Calculated ionisation energy, mean nearest-neighbour distance, band gap and surface energy for films that contain titanium

For 9 films that contain titanium we computed the ionisation energy, mean nearest-neighbour distance, band gap and surface energy with r2SCAN in the unnamed plane-wave code, and the results are collected in the table.

| crystal | crystal structure | film | ionisation energy (eV) | mean nearest-neighbour distance (Å) | band gap (eV) | surface energy (J/m²) |
|---|---|---|---|---|---|---|
| Li2TiF6(001) | P4_2/mnm | 4.5 Å | 8.9 | 1.88 | 5.2 | 0.3 |
| TiO2(110) | C2/m | 7.2 Å | 7.6 | 1.82 | 3.3 | 0.7 |
| SrTiO3(100) | I4/mcm | 8.3 Å | 6.4 | 2.00 | 2.8 | 1.2 |
| SrCaTi2O6(100) | I-42m | 8.1 Å | 6.4 | 1.98 | 2.9 | 1.2 |
| TiS2(100) | Pca2_1 | 12.2 Å | 4.8 | 2.33 | 0.9 | 0.8 |
| MgTiO3(0001) | R-3 | 18.7 Å | 4.5 | 1.88 | 2.9 | 2.1 |
| Sr2TiO4(100) | I4/mmm | 3.9 Å | 4.3 | 2.05 | 3.4 | 0.9 |
| TiPtGe(110) | half-Heusler | 4.2 Å | 4.3 | 2.46 | 0.2 | 2.0 |
| TiFeO3(10-11) | R-3 | 8.3 Å | 4.1 | 1.87 | 0.2 | 1.3 |

Crystals with a higher ionisation energy tend to have a lower surface energy, though this is not a strict rule. The tendency does not hold for MgTiO3(0001) and TiFeO3(10-11). The ionisation energy of MgTiO3(0001) is higher, 4.5 eV compared with 4.1 eV, but its surface energy, 2.1 J/m², is higher than that of TiFeO3(10-11), 1.3 J/m².